In SIESTA 5.4.2, we ran LDA calculations on 12 point defects in crystals that contain oxygen. The table holds the resulting maximum atomic spin moment and maximum gap near the Fermi level. Before these calculations, the structures had been relaxed with another method, PBE.

| crystal | crystal structure | defect | max. spin moment of an atom (μB) | max. gap near the Fermi level (eV) |
|---|---|---|---|---|
| Si2N2O | Cmc2_1 | F-doped, cell of 30 atoms | 0.208 | 3.8 |
| MgZn4O5 | Cm | Zn vacancy (site 3 of 4), cell of 29 atoms | 0.312 | 1.4 |
| Y2O3 | R-3c | H interstitial, cell of 31 atoms | 0.350 | 2.2 |
| Sc2Si2O7 | C2/m | Ga-doped, cell of 33 atoms | 0.385 | 4.0 |
| Mg2Zn3O5 | R3m | Mg vacancy (site 2 of 2), cell of 29 atoms | 0.408 | 1.5 |
| ScInO3 | R32 | Sc vacancy, cell of 39 atoms | 0.458 | 2.6 |
| AlGaIn2O6 | P-6m2 | P-doped, cell of 30 atoms | 0.488 | 0.4 |
| Al2O3 | R-3c | Zr-doped, cell of 40 atoms | 0.619 | 5.3 |
| HfO2 | P4_2/nmc | Hf vacancy, +1% biaxial strain in the (001) plane, cell of 23 atoms | 0.624 | 3.5 |
| Zr3HfO8 | P-42m | Zr vacancy (site 1 of 2), cell of 23 atoms | 0.664 | 3.1 |
| AlGaO3 | Cm | 16.7% N | 0.712 | 2.2 |
| Y2TaNbO8 | C2 | Nb-on-Y antisite (site 2 of 2), cell of 24 atoms | 1.263 | 2.8 |

For these crystals, knowing the maximum atomic spin moment tells you little about the maximum gap near the Fermi level.